# Table of formation energy, minimum direct gap and effective hole mass for crystals of space group Imm2

Below are the formation energy, minimum direct gap and effective hole mass of 13 crystals of space group Imm2. These were computed, not measured. We used PBEsol as run in GPAW 26.7.0.

```
crystal       formation energy (eV/atom)  minimum direct gap (eV)  hole mass (mₑ)
Al4BSb5                            0.050                     0.39             0.1
Si9Ge                              0.006                     0.64             0.2
Al2BSbAs2                         -0.097                     1.33             0.2
Al2In3As5                         -0.285                     0.36             0.3
Si2Ge3SnN8                        -0.387                     2.22             0.9
Al3In2AsP4                        -0.411                     1.38             0.4
Al5As3P2                          -0.486                     1.32             0.3
Zn2HgSe3                          -0.514                     0.34             0.1
MgZn2Te3                          -0.529                     1.53             0.2
Be2HgSeS2                         -0.699                     1.20             0.7
SiGeSn2O8                         -1.921                     1.66             1.4
Ta2Sn2Pb4O13                      -1.965                     1.83             1.2
ZnSiO3                            -2.137                     2.51             1.0
```

ZnSiO3 had the largest minimum direct gap in the table, 2.51 eV. Zn2HgSe3 had the smallest, 0.34 eV. We saw a tendency in the table. Where the minimum direct gap was larger, the effective hole mass was mostly larger too.

MgZn2Te3 went against this. Its minimum direct gap was larger than that of Be2HgSeS2 (1.53 eV against 1.20 eV). Yet its effective hole mass was smaller: 0.2 mₑ against 0.7 mₑ. The mean minimum direct gap was 2.00 eV for the 3 crystals that contain oxygen. It was 1.07 eV for all other crystals.